We report the band gap and volume per atom of 11 crystals that contain tin, calculated at the r2SCAN+rVV10 level with the unnamed plane-wave code. Unlike the other columns, the mean atomic mass comes from the formula alone.

```
crystal,structure,band gap (eV),volume per atom (Å³),mean atomic mass (u)
Ca2GeSnF8,P4mm,4.13,13.73,35
SiGeSn2O8,Cmmm,2.37,10.19,39
Sr2ZrSnO6,P4mm,3.49,13.73,48
Ti3SnPb2O9,P-3m1,1.59,12.03,55
ZnGeSn2O4,Pm,0.49,16.13,55
ZnSn3O4,P4mm,1.16,17.03,61
SnCl2,CdI2 type,2.23,29.60,63
SiSnPb2P4,I-4,0.30,24.42,86
NiCuAgSn,Pmmm,0.00,14.74,87
Ge2SnPbSe4,Pm,0.95,26.02,98
CoRu5Sn6,C2/m,0.00,19.21,106
```

We find the smallest volume per atom for SiGeSn2O8, 10.19 Å³, and the largest for SnCl2, 29.60 Å³. Where the volume per atom is larger, the mean atomic mass is usually higher too. An exception is SnCl2, whose volume per atom of 29.60 Å³ exceeds that of CoRu5Sn6 (19.21 Å³), yet whose mean atomic mass (63 u) is lower than that of CoRu5Sn6 (106 u). The trend is also broken by ZnSn3O4, whose volume per atom (17.03 Å³) is larger than that of NiCuAgSn (14.74 Å³) but whose mean atomic mass (61 u) is lower than the 87 u found for NiCuAgSn. On average, volume per atom is 13.82 Å³ for the 5 crystals that contain oxygen and 21.29 Å³ for the rest. Calculations of this kind do not show whether all of these crystals can be made, and some exist only on paper.